Maximum gap near the Fermi level and change in volume per atom in a set of boron-doped crystals

Here are 7 boron-doped crystals. For each one the table gives the maximum gap near the Fermi level and change in volume per atom. These are calculated values, from PBE runs in GPAW 26.7.0.

\begin{tabular}{lrrrr}
\hline
crystal & crystal structure & defect & max. gap near the Fermi level (eV) & change in volume (\%) \\
\hline
Si & diamond & B-doped, cell of 54 atoms & 0.571 & -1.669 \\
Si11Ge & P3m1 & B-doped, cell of 48 atoms & 0.261 & -1.937 \\
Si3C5 & P-43m & B-doped, cell of 32 atoms & 1.369 & -2.561 \\
Si3Ge7 & R3m & B-doped, cell of 30 atoms & 0.384 & -2.828 \\
Ge & P4\_32\_12 & B-doped, cell of 24 atoms & 0.301 & -3.551 \\
Si2Ge & Cm & B-doped, cell of 24 atoms & 0.246 & -3.886 \\
SiO2 & C2 & B-doped, cell of 24 atoms & 5.458 & -7.667 \\
\hline
\end{tabular}

Of all the crystals here, B-doped Si has the largest change in volume per atom: -1.669 %. At the other end sits B-doped SiO2, with -7.667 %. The maximum gap near the Fermi level says little about the change in volume per atom here. The two do not follow each other in any clear way.